**Maximum gap near the Fermi level and defect formation energy across lithium interstitials**

The maximum gap near the Fermi level and defect formation energy in this table come from PBE calculations in VASP 6.6.1 and cover 13 lithium interstitials.

```
crystal,crystal structure,defect,max. gap near the Fermi level (eV),defect formation energy (eV)
SiGe,Imm2,"Li interstitial, −1.2% biaxial strain in the (110) plane, cell of 33 atoms",0.46,0.4
NaCrSe2,R-3m,"Li interstitial, cell of 29 atoms",0.74,0.2
MgZnCdO3,P3m1,"Li interstitial, cell of 25 atoms",0.90,1.4
ZnIn2S4,spinel,"Li interstitial, cell of 29 atoms",1.03,-0.6
ZnCr2O4,I4_1/amd,"Li interstitial, cell of 29 atoms",1.21,1.2
MgZnO2,R3m,"Li interstitial, +3% biaxial strain in the (0001) plane, cell of 29 atoms",1.56,-0.2
Zn2Ga3InO8,R-3m,"Li interstitial, cell of 29 atoms",1.70,0.1
Ga2TeS2,I4_1md,"Li interstitial, cell of 31 atoms",1.86,-0.4
ZnSb2O4,P4_2/mbc,"Li interstitial, cell of 29 atoms",2.01,0.1
BaNb2V2O11,R-3m,"Li interstitial, cell of 33 atoms",2.04,-0.9
ZnCdW2O8,P2,"Li interstitial, cell of 25 atoms",2.93,-0.7
ZrO2,P2_1/c,"Li interstitial, cell of 25 atoms",3.52,0.9
LiCl,rock salt,"Li interstitial, cell of 55 atoms",6.24,3.1
```

The highest defect formation energy in the table belongs to the Li interstitial in LiCl (3.1 eV), the lowest to the Li interstitial in BaNb2V2O11 (-0.9 eV). Knowing the defect formation energy of a crystal here tells you little about its maximum gap near the Fermi level.

I treat the defects as neutral, with energies given for atoms exchanged with the pure elements.